The table below lists density of states near the Fermi level and work function for 14 films with (0001) faces, all calculated with PBEsol in VASP 6.6.1. Structural relaxation preceded these calculations and was done with PBE.

| crystal | crystal structure | film | DOS within 0.2 eV of the Fermi level (states/eV per atom) | work function (eV) |
|---|---|---|---|---|
| AlCo2Si2(0001) | P-3m1 | 13.9 Å | 0.28 | 5.01 |
| HfSn2(0001) | P6_222 | 12.8 Å | 0.62 | 4.08 |
| NbGe2(0001) | P6_222 | 4.5 Å | 0.73 | 4.39 |
| Li2AuP(0001) | P6_3/mmc | 15.6 Å | 0.07 | 2.02 |
| TaSi2(0001) | P6_222 | 6.6 Å | 0.86 | 4.29 |
| CuS(0001) | P6_3/mmc | 13.7 Å | 0.24 | 3.84 |
| GeSn(0001) | R-3m | 21.5 Å, H-capped | 0.04 | 4.61 |
| ScHf3(0001) | – | 10 Å, Hf at the surface | 1.32 | 4.24 |
| Fe3CoPd(0001) | – | 8 Å, Pd at the surface | 1.00 | 4.50 |
| NbC(0001) | – | 9 Å, Nb at the surface | 0.41 | 3.65 |
| ZnPd3(0001) | P6_3/mmc | 6.8 Å | 1.17 | 5.08 |
| Fe3Co2(0001) | – | 8 Å, Co at the surface | 0.87 | 4.40 |
| Ag(0001) | – | 12 Å, Ag at the surface | 0.29 | 4.63 |
| In(0001) | – | 14 Å, In at the surface | 0.50 | 3.96 |

In this set the work function is largest for ZnPd3(0001) (5.08 eV) and smallest for Li2AuP(0001) (2.02 eV). In this set, the work function does not follow the density of states near the Fermi level in any recognizable way.